## Volume per atom and density across crystals that contain lutetium, computed values

This report covers 7 crystals that contain lutetium. Their volume per atom and density were obtained from PBEsol calculations carried out with VASP. We list the mean atomic mass as well, but it is fixed by the formula and not computed in these runs.

```json
[
  {"crystal": "Lu3Sb2S", "structure": "P-3m1", "mean atomic mass (u)": 133.41, "volume per atom (Å³)": 24.1, "density (g/cm³)": 9.177},
  {"crystal": "LuCuPI", "structure": "P3m1", "mean atomic mass (u)": 99.10, "volume per atom (Å³)": 25.0, "density (g/cm³)": 6.578},
  {"crystal": "Lu4Ag2AuRu", "structure": "R-3m", "mean atomic mass (u)": 151.71, "volume per atom (Å³)": 20.2, "density (g/cm³)": 12.479},
  {"crystal": "LaLuSc2O6", "structure": "Pm", "mean atomic mass (u)": 49.98, "volume per atom (Å³)": 12.7, "density (g/cm³)": 6.522},
  {"crystal": "LuMn4Al8", "structure": "I4/mmm", "mean atomic mass (u)": 46.97, "volume per atom (Å³)": 14.1, "density (g/cm³)": 5.532},
  {"crystal": "LuS2", "structure": "P4/nmm", "mean atomic mass (u)": 79.70, "volume per atom (Å³)": 18.1, "density (g/cm³)": 7.327},
  {"crystal": "LuAlBi2O6", "structure": "P4/mmm", "mean atomic mass (u)": 71.59, "volume per atom (Å³)": 12.8, "density (g/cm³)": 9.292}
]
```

The density spans the range from 5.532 g/cm³ for LuMn4Al8 to 12.479 g/cm³ for Lu4Ag2AuRu. The mean atomic mass and the density broadly move together here. Where the mean atomic mass is higher, the density is mostly higher too.

The tendency does not hold for LuCuPI and LuAlBi2O6. The mean atomic mass of LuCuPI is higher, 99.10 u compared with 71.59 u, but its density, 6.578 g/cm³, is lower than that of LuAlBi2O6, 9.292 g/cm³. Although the atoms of LuCuPI are heavier, LuCuPI is the less dense of the two because they take up more room: 25.0 Å³ per atom against 12.8 Å³ for LuAlBi2O6.